## The band gaps of crystals that contain silicon

Calculations with GFN1-xTB in tblite provide the band gaps of 12 crystals that contain silicon, which are set out in the table below. Structural relaxation had been performed earlier with PBEsol, and the resulting crystal structures were used as they were. The column of mean atomic masses stands apart from the rest, as these values follow from the formula rather than from the calculations.

| crystal | structure | mean atomic mass (u) | band gap (eV) |
|---|---|---|---|
| Si6Ge5Sn | P3m1 | 54.2 | 0.00 |
| Si3Ge5C2 | R3m | 47.1 | 0.00 |
| Si6PbC7 | R3m | 32.8 | 1.33 |
| TaSi6C7 | R3m | 31.0 | 0.00 |
| HfSi6C7 | R3m | 30.8 | 1.42 |
| Si2GeC2 | R3m | 30.6 | 0.00 |
| Si4SnC5 | Cm | 29.1 | 1.84 |
| Si11GeC2 | R3m | 29.0 | 0.00 |
| Si7SnC8 | Cm | 25.7 | 1.83 |
| TiSi5C6 | P3m1 | 21.7 | 0.44 |
| SiC | wurtzite | 20.0 | 2.74 |
| SiC | rock salt | 20.0 | 4.36 |

Averaging the band gap separately gives 0.00 eV for the 4 crystals that contain germanium and 1.75 eV for the rest of the table. As a rough tendency, rather than a strict rule, the mean atomic mass is lower for those crystals whose band gap is larger. Si6PbC7 runs against this tendency: its band gap of 1.33 eV is larger than that of Si11GeC2 (0.00 eV), yet its mean atomic mass, 32.8 u, is higher than the 29.0 u found for Si11GeC2. A further exception is found for Si4SnC5 and TiSi5C6. Of the two, Si4SnC5 has the larger band gap (1.84 eV against 0.44 eV), yet its mean atomic mass of 29.1 u is higher than the 21.7 u of TiSi5C6.